### Defect formation energy, maximum shift of a host atom, outward shift of the neighbours and maximum gap near the Fermi level for a set of point defects in crystals that contain aluminium

Each row of the table is one of 7 point defects in crystals that contain aluminium, and the columns give its defect formation energy, maximum shift of a host atom, outward shift of the neighbours and maximum gap near the Fermi level. The numbers were calculated in GPAW with PBE.

```
crystal,crystal structure,defect,defect formation energy (eV),max. shift of a host atom (Å),mean outward shift of neighbours (Å),max. gap near the Fermi level (eV)
AlGa2As3,P3m1,"Al vacancy, cell of 53 atoms",3.635,0.28,-0.2,0.4
AlGa4As5,I-4,"As vacancy (next to 1 Al and 3 Ga), cell of 29 atoms",3.332,0.54,-0.2,0.5
Al2AsP,P-4m2,"P-on-Al antisite, cell of 32 atoms",2.764,0.10,0.1,0.6
Al4As3P,Pmm2,"P-on-Al antisite (next to 4 As), cell of 32 atoms",2.631,0.07,0.1,0.6
Al4C3,C2/m,"C vacancy (5-fold site), +1.2% biaxial strain in the (11-20) plane, cell of 27 atoms",2.525,0.22,0.0,0.9
AlGaS3,C2/m,"S vacancy (next to 1 Al and 2 Ga), cell of 29 atoms",1.644,0.52,-0.2,1.2
AlBAs2,P-4m2,"Al-on-B antisite, cell of 32 atoms",-1.580,0.29,0.3,0.6
```

As a rule, the defect formation energy is lower where the maximum gap near the Fermi level is larger. This is a tendency, not a strict law. The C vacancy in Al4C3 and the Al-on-B antisite in AlBAs2 go against this tendency. The C vacancy in Al4C3 has the larger maximum gap near the Fermi level of the two (0.9 eV against 0.6 eV), yet its defect formation energy (2.525 eV) is higher than that of the Al-on-B antisite in AlBAs2 (−1.580 eV). The highest defect formation energy here is that of the Al vacancy in AlGa2As3, 3.635 eV, and the lowest is that of the Al-on-B antisite in AlBAs2, −1.580 eV.